Below are 8 films with (100) faces that contain arsenic. Their surface energy and work function were calculated with PBE. The program was CP2K.

| crystal | crystal structure | film | surface energy (J/m²) | work function (eV) |
|---|---|---|---|---|
| BaCuRuAs2(100) | I-4m2 | 8.3 Å | 0.6 | 3.555 |
| CoAsP(100) | P2_1 | 5.2 Å | 1.0 | 4.726 |
| NbAs2(100) | C2/m | 4.1 Å | 1.0 | 5.037 |
| LiCoAs(100) | P4/nmm | 9.4 Å | 1.1 | 4.184 |
| TaAs2(100) | C2/m | 12.3 Å | 1.5 | 4.768 |
| NbSiAs(100) | P4/nmm | 3.5 Å | 1.8 | 4.384 |
| RuAs2(100) | Pnnm | 11.0 Å | 2.0 | 4.650 |
| NbAs(100) | I4_1md | 8.6 Å | 2.2 | 4.618 |

In this table the surface energy and the work function show no clear relation. The highest surface energy in the table belongs to NbAs(100), at 2.2 J/m². The lowest belongs to BaCuRuAs2(100), at 0.6 J/m².